Calculated outward shift of the neighbours, maximum shift of a host atom and defect formation energy of point defects in crystals that contain zinc

For 12 point defects in crystals that contain zinc, this entry gives outward shift of the neighbours, maximum shift of a host atom and defect formation energy as obtained from SevenNet-l3i5 calculations in SevenNet 0.13.0.

\begin{tabular}{lrrrrr}
\hline
crystal & crystal structure & defect & mean outward shift of neighbours (Å) & max. shift of a host atom (Å) & defect formation energy (eV) \\
\hline
Zn3Be2SeS4 & R3m & S vacancy (site 4 of 4), cell of 39 atoms & -0.26 & 0.50 & 3.7 \\
CaZnF4 & I4\_1/a & Ca vacancy, cell of 23 atoms & 0.28 & 0.48 & 13.1 \\
MgZn2O3 & P3m1 & Zn vacancy (site 2 of 4), cell of 35 atoms & 0.38 & 0.38 & 5.3 \\
MgZnO2 & C2/m & O vacancy (next to 4 Mg and 2 Zn), cell of 23 atoms & -0.03 & 0.36 & 5.6 \\
ZnPt3O6 & Cmmm & Pt vacancy (4-fold site), cell of 29 atoms & 0.00 & 0.34 & 2.2 \\
MgZnCd2O4 & P3m1 & O vacancy (next to 4 Cd), cell of 31 atoms & -0.28 & 0.30 & 2.2 \\
Zn4TeSeS2 & Pm & Zn-on-Te antisite, cell of 32 atoms & -0.06 & 0.27 & 2.4 \\
MgZn2Cd3O6 & P3m1 & Zn-on-Cd antisite (site 3 of 3), cell of 48 atoms & -0.18 & 0.26 & -1.0 \\
Zn3Hg2Se5 & Imm2 & Zn-on-Hg antisite, cell of 30 atoms & -0.18 & 0.18 & -1.0 \\
ZnSiP2 & I-42d & P-on-Zn antisite, cell of 32 atoms & 0.14 & 0.14 & 2.4 \\
Zn3Te2Se & Cmc2\_1 & Te-on-Se antisite, cell of 24 atoms & 0.11 & 0.14 & 0.5 \\
Zn2GeSnO6 & R3 & Sn-on-Zn antisite (site 2 of 2), cell of 40 atoms & 0.13 & 0.13 & 1.8 \\
\hline
\end{tabular}

The maximum shift of a host atom and the defect formation energy mostly rise together in this table. The Zn-on-Cd antisite in MgZn2Cd3O6 runs against this tendency: its maximum shift of a host atom of 0.26 Å is larger than that of the P-on-Zn antisite in ZnSiP2 (0.14 Å), yet its defect formation energy, −1.0 eV, is lower than the 2.4 eV of the P-on-Zn antisite in ZnSiP2.